The table lists the densities of states near the Fermi level of 11 crystals that contain platinum, calculated with RPBE in VASP. Before these calculations, each structure was relaxed with PBE. The mean atomic mass is not calculated but follows from the formula.

| crystal | structure | mean atomic mass (u) | DOS within 0.2 eV of the Fermi level (states/eV per atom) |
|---|---|---|---|
| Pt5RuSiGe2 | Pm | 139 | 0.54 |
| Ag2Pt3Ru5 | Cmmm | 131 | 1.45 |
| YGa2Pt2 | I4/mmm | 124 | 0.50 |
| Pt2SiGe | Pmma | 123 | 0.18 |
| SrZnPt | Ima2 | 116 | 0.43 |
| Li2Cd4AuPt | R3m | 107 | 0.29 |
| PtGe3Te2SeS | Pm | 97 | 0.36 |
| FeNi4Pt2 | R-3m | 97 | 1.35 |
| Ni3Pt | C2/c | 93 | 1.57 |
| NiPtSiGe | P2_1/m | 89 | 0.37 |
| Ni3PtSi2Ge2 | Pm | 72 | 0.34 |

The mean atomic mass shows no clear dependence on the density of states near the Fermi level in these data. Of the crystals, 5 contain germanium. Their mean density of states near the Fermi level is 0.36 states/eV per atom, against 0.93 states/eV per atom for the rest. Ni3Pt has the highest density of states near the Fermi level in the table (1.57 states/eV per atom), Pt2SiGe the lowest density of states near the Fermi level (0.18 states/eV per atom).

These calculations say nothing about whether every crystal listed can be made. Some of them exist only on paper.